Table of density, minimum direct gap and lattice parameter a, crystals of space group P6_422

The table lists 6 crystals of space group P6_422 with their density, minimum direct gap and lattice parameter a, calculated with LDA in CP2K 2026.2.

| crystal | density (g/cm³) | minimum direct gap (eV) | a (Å) |
|---|---|---|---|
| SiO2 | 2.5 | 7.12 | 5.0190 |
| AlPO4 | 2.4 | 5.52 | 5.0895 |
| TiO2 | 2.3 | 3.52 | 5.6456 |
| MgTe | 4.3 | 1.55 | 4.4180 |
| ZnTe | 6.5 | 0.58 | 4.2385 |
| CrSi2 | 5.3 | 0.53 | 4.3255 |

Minimum direct gap: maximum for SiO2 (7.12 eV), minimum for CrSi2 (0.53 eV). A tendency is seen for the lattice parameter a to be larger in crystals whose minimum direct gap is larger. SiO2 and TiO2 run against this. SiO2 has the larger minimum direct gap (7.12 eV against 3.52 eV), but its lattice parameter a, 5.0190 Å, is smaller than the 5.6456 Å of TiO2. Mean minimum direct gap: 5.39 eV for the 3 crystals that contain oxygen, 0.89 eV for all others. It is expected that LDA gives slightly smaller volumes than measured and hence slightly high densities.